Calculations with LDA in SIESTA 5.4.2 gave the densities of states near the Fermi level of 12 crystals of two elements. These values are collected in the table. The column of mean atomic mass is not output of the calculations. It is taken from the formula.

| crystal | mean atomic mass (u) | DOS within 0.2 eV of the Fermi level (states/eV per atom) |
|---|---|---|
| AlNi (NiAs type) | 43 | 0.31 |
| Co2Ge (P6_3/mmc) | 63 | 1.08 |
| NbNi3 (Pmmn) | 67 | 0.63 |
| Fe2Ni (Cmme) | 57 | 1.08 |
| TaNi3 (Pmmn) | 89 | 0.60 |
| IrSi (CsCl type) | 110 | 1.14 |
| MoC2 (P6_222) | 40 | 0.35 |
| Al2In (I4/mmm) | 56 | 0.43 |
| NbW3 (Cu3Au type) | 161 | 1.39 |
| Re3Sn (Pm-3n) | 169 | 1.01 |
| AuPd (R-3m) | 152 | 0.65 |
| Nb4N3 (I4/mmm) | 59 | 0.39 |

NbW3 has the highest density of states near the Fermi level in the table, at 1.39 states/eV per atom. AlNi has the lowest, at 0.31 states/eV per atom. Crystals with a higher density of states near the Fermi level mostly have a higher mean atomic mass as well. Fe2Ni is an exception. Its density of states near the Fermi level is higher than that of TaNi3, 1.08 states/eV per atom against 0.60 states/eV per atom. Yet its mean atomic mass is lower, 57 u against 89 u.